**Computed volume per atom and band gap for crystals that contain beryllium**

All values of volume per atom and band gap in the table refer to 12 crystals that contain beryllium and were computed with SIESTA at the PBE level.

| crystal | structure | volume per atom (Å³) | band gap (eV) |
|---|---|---|---|
| BaBeSe2 | P3m1 | 30.081 | 1.1 |
| BeTe | wurtzite | 22.498 | 2.9 |
| K2Be2AsP | P-6m2 | 21.704 | 0.9 |
| NaBeAs | P6_3/mmc | 19.013 | 1.4 |
| BeTe | rock salt | 18.810 | 0.0 |
| Be2Sn | antifluorite | 16.259 | 0.0 |
| BeAu | P2_13 | 13.086 | 0.0 |
| TaBe2 | cubic Laves | 11.560 | 0.0 |
| ZnBe3SeO3 | Pm | 11.245 | 0.6 |
| Be2PtRu | P4/mmm | 10.895 | 0.0 |
| BeSiN2 | P-6m2 | 9.742 | 0.0 |
| ZrBe12 | I4/mmm | 9.003 | 0.0 |

A larger band gap is mostly found in crystals whose volume per atom is also larger. This trend does not hold for every pair, however. Of BeTe (rock salt) and ZnBe3SeO3, BeTe (rock salt) has the larger volume per atom (18.810 Å³ against 11.245 Å³), yet its band gap (0.0 eV) is smaller than that of ZnBe3SeO3 (0.6 eV).

While the volume per atom hardly differs between NaBeAs (19.013 Å³) and BeTe (rock salt) (18.810 Å³), the band gap does, being 1.4 eV for the former and 0.0 eV for the latter. Of all entries, BaBeSe2 shows the largest volume per atom, 30.081 Å³, and ZrBe12 the smallest, 9.003 Å³.